**Calculated mean nearest-neighbour distance and surface energy of films with (11-20) faces**

The mean nearest-neighbour distance and surface energy shown here for 13 films with (11-20) faces are calculated values. UPET 0.3.1 was used, with PET-MAD-S 1.6 as the method.

```
crystal           crystal structure    film  mean nearest-neighbour distance (Å)  surface energy (J/m²)
Ga2InSb2P(11-20)               P3m1   8.7 Å                                2.530                  0.414
LiCl(11-20)                wurtzite   5.9 Å                                2.298                  0.253
TaInS2(11-20)                 P-6m2   8.3 Å                                2.513                  1.106
ScAlN2(11-20)                  P3m1   6.7 Å                                1.886                  1.618
NaS(11-20)                 P6_3/mmc  11.2 Å                                2.471                  0.488
SrSi2(11-20)                   R-3m   9.7 Å                                2.623                  0.993
Zr2CS(11-20)               P6_3/mmc   5.1 Å                                2.332                  2.329
Mg2Sb3(11-20)                 P-3m1   4.8 Å                                2.814                  0.367
GaAgBrN(11-20)                  R3m   8.3 Å                                2.081                  0.371
Mg3ZnSe4(11-20)                R-3m   3.8 Å                                2.455                  0.295
TaNbC2(11-20)                 P-6m2   6.0 Å                                2.110                  2.837
IrRu(11-20)                    R-3m   6.7 Å                                2.574                  3.096
ZnCdTe2(11-20)                  R3m   9.0 Å                                2.657                  0.283
```

No clear relation between surface energy and mean nearest-neighbour distance is seen in this table. The surface energy of Mg2Sb3(11-20), 0.367 J/m², is close to that of GaAgBrN(11-20), 0.371 J/m². The mean nearest-neighbour distance, however, is 2.814 Å for Mg2Sb3(11-20) and 2.081 Å for GaAgBrN(11-20).